# Calculated mean nearest-neighbour distance and maximum zone-centre phonon frequency without LO shift of crystals of space group Imm2 that contain nitrogen

Calculations with MACE-MPA-0 in MACE gave the mean nearest-neighbour distance and maximum zone-centre phonon frequency without LO shift shown here for 12 crystals of space group Imm2 that contain nitrogen.

| crystal | mean nearest-neighbour distance (Å) | max. phonon at Γ, no LO shift (cm⁻¹) |
|---|---|---|
| ZrHf4C2N3 | 2.2578 | 545.3 |
| YAlInN3 | 2.1957 | 548.4 |
| AlGa2As2N | 2.1490 | 409.3 |
| ZrNbCrN3 | 2.1431 | 472.2 |
| ZrTiMoN3 | 2.1422 | 451.6 |
| ZrNb2V2N5 | 2.1136 | 528.8 |
| TiMo3N2 | 2.0997 | 511.9 |
| Al5P3N2 | 2.0932 | 616.4 |
| ScAlGaN3 | 2.0817 | 591.6 |
| Ga3Fe3N4Cl4 | 2.0772 | 580.5 |
| TiMo3CN | 2.0751 | 575.9 |
| Al3Ga2AsN4 | 1.9921 | 682.0 |

Of all entries, Al3Ga2AsN4 has the highest maximum zone-centre phonon frequency without LO shift, 682.0 cm⁻¹, and AlGa2As2N the lowest maximum zone-centre phonon frequency without LO shift, 409.3 cm⁻¹. The table shows a tendency for the mean nearest-neighbour distance to be smaller in crystals whose maximum zone-centre phonon frequency without LO shift is higher. The tendency does not hold in every case. Compare ZrHf4C2N3 and ZrTiMoN3: the former has the higher maximum zone-centre phonon frequency without LO shift (545.3 cm⁻¹ against 451.6 cm⁻¹), but its mean nearest-neighbour distance is larger (2.2578 Å against 2.1422 Å). Splitting the table into the 4 crystals that contain zirconium and the rest gives a mean maximum zone-centre phonon frequency without LO shift of 499.5 cm⁻¹ for the first group and 564.5 cm⁻¹ for the second. Not all of the crystals listed are necessarily obtainable, and calculations of this kind cannot decide this. Some exist only on paper.